The table lists the bulk modulus, volume per atom and minimum optical phonon frequency of 16 crystals that contain aluminium. All values were calculated with HSE06 in the unnamed code.

```
crystal              bulk modulus (GPa)  volume per atom (Å³)  min. optical phonon at Γ (cm⁻¹)
Al2CoNi (Heusler)                151.58                11.904                              215
NbAl5Ni2 (I4/mmm)                146.02                13.809                              150
Nb2Al3Ni (P6_3/mmc)              170.08                14.702                              140
Al2NiCu (Heusler)                148.22                12.391                              139
Al2Ru (Fddd)                     187.51                13.625                              134
Al5Ru (Pmmm)                     125.28                14.976                              132
YAlCO (P6_3mc)                   165.01                13.288                              107
Al4Ni3Ag (P4/mmm)                150.79                12.830                              103
Hf2AlN (R-3m)                    160.15                15.725                              102
Al5InP6 (C222)                    86.99                21.277                               95
Al5InAs6 (C222)                   72.57                23.750                               73
Al4GaIr5 (P4/mmm)                256.05                13.396                               60
Zn2AlAgTe4 (I-42m)                46.71                29.903                               45
NaZn2AlTe4 (I-42m)                38.12                31.509                               43
Zn2AlAuTe4 (I-42m)                50.78                29.499                               37
Al3Au5 (Cmmm)                    138.36                16.480                              -38
```

For Al4GaIr5, the bulk modulus is 256.05 GPa. No other crystal here reaches that. At the other end stands NaZn2AlTe4, with 38.12 GPa. In most pairs of crystals, the one with the larger volume per atom has the lower bulk modulus. Nb2Al3Ni is an exception. Its volume per atom is larger than that of Al2NiCu, 14.702 Å³ against 12.391 Å³. Yet its bulk modulus is higher, 170.08 GPa against 148.22 GPa. YAlCO and Al4GaIr5 have nearly the same volume per atom, 13.288 Å³ and 13.396 Å³. Their bulk modulus differs clearly, 165.01 GPa against 256.05 GPa. 3 crystals in the table contain tellurium. Their mean bulk modulus is 45.20 GPa. The others average 150.66 GPa.

The phonon table lists imaginary frequencies as negative numbers. Any such value means the structure is not stable in this arrangement.